Calculated quantities: minimum direct gaps. Set: 7 crystals that contain oxygen. Method: PBE. Program: GPAW. The column for mean atomic mass is derived from the composition alone.

\begin{tabular}{lrr}
\hline
crystal & mean atomic mass (u) & minimum direct gap (eV) \\
\hline
Na2ZnGeO4 (C2/m) & 31.0 & 1.88 \\
CaHf2PbO6 (P4/mmm) & 70.0 & 3.42 \\
Hf3TiO8 (Amm2) & 59.3 & 2.84 \\
Ca2ScVO6 (I4/m) & 27.2 & 1.57 \\
SrTiO3 (P6\_3/mmc) & 36.7 & 1.84 \\
Hf2SiGeO8 (Cmmm) & 48.8 & 1.54 \\
Sr2WO5 (Pnma) & 54.9 & 2.85 \\
\hline
\end{tabular}

The largest value of minimum direct gap is found for CaHf2PbO6, the smallest for Hf2SiGeO8. The two values are 3.42 eV and 1.54 eV. Crystals with a larger minimum direct gap mostly have a higher mean atomic mass as well. The tendency does not hold for Na2ZnGeO4 compared with Hf2SiGeO8. Although the minimum direct gap of Na2ZnGeO4 is larger (1.88 eV against 1.54 eV), its mean atomic mass, 31.0 u, is lower than the 48.8 u of Hf2SiGeO8. The minimum direct gap is almost equal for Ca2ScVO6 (1.57 eV) and Hf2SiGeO8 (1.54 eV). The mean atomic mass, however, differs clearly: 27.2 u against 48.8 u.